Calculated minimum direct gap, volume per atom and density of crystals of space group I4/m

The table below lists the minimum direct gap, volume per atom and density of 19 crystals of space group I4/m, as calculated with r2SCAN in VASP.

```
crystal    minimum direct gap (eV)  volume per atom (Å³)  density (g/cm³)
K4NaCl5                        5.8                  29.3              2.0
Sr2TaInO6                      4.8                  13.5              7.0
Sr2TaGaO6                      4.6                  12.3              7.0
Sr2ScNbO6                      3.5                  13.2              5.2
SrTiO3                         3.3                  14.1              4.3
Ca2ZrTiO6                      3.3                  12.2              4.3
Li6I3N                         3.2                  21.6              3.4
Sr2HfTiO6                      3.1                  12.8              6.5
BaTiO3                         3.0                  15.3              5.1
Li6Br3N                        2.9                  17.7              2.8
ZrSnPb2O6                      2.9                  13.8              8.6
Sr2ZrPbO6                      2.9                  14.4              6.6
Sr2ZnMoO6                      2.8                  12.5              5.8
ZrTiPb2O6                      2.7                  13.2              8.2
Ca2ZnMoO6                      2.5                  11.7              4.8
Sc4GaN5                        1.8                  11.1              4.8
Ga2Te5                         1.3                  32.7              5.6
B2Te5                          1.2                  27.5              5.7
YIn4N5                         1.2                  13.1              7.8
```

Ordering the crystals by density does not bring any evident order to their volume per atom. To obtain the density, divide the mean atomic mass in u by the volume per atom in Å³, then multiply by 1.6605 to convert to g/cm³. The density of Sr2ZnMoO6 (5.8 g/cm³) is close to that of B2Te5 (5.7 g/cm³). Their volume per atom, however, differs clearly: 12.5 Å³ against 27.5 Å³. The largest volume per atom in the table belongs to Ga2Te5, at 32.7 Å³, and the smallest to Sc4GaN5, at 11.1 Å³. Among the crystals listed, 12 contain oxygen. Their volume per atom averages 13.2 Å³, compared with 21.9 Å³ for the others.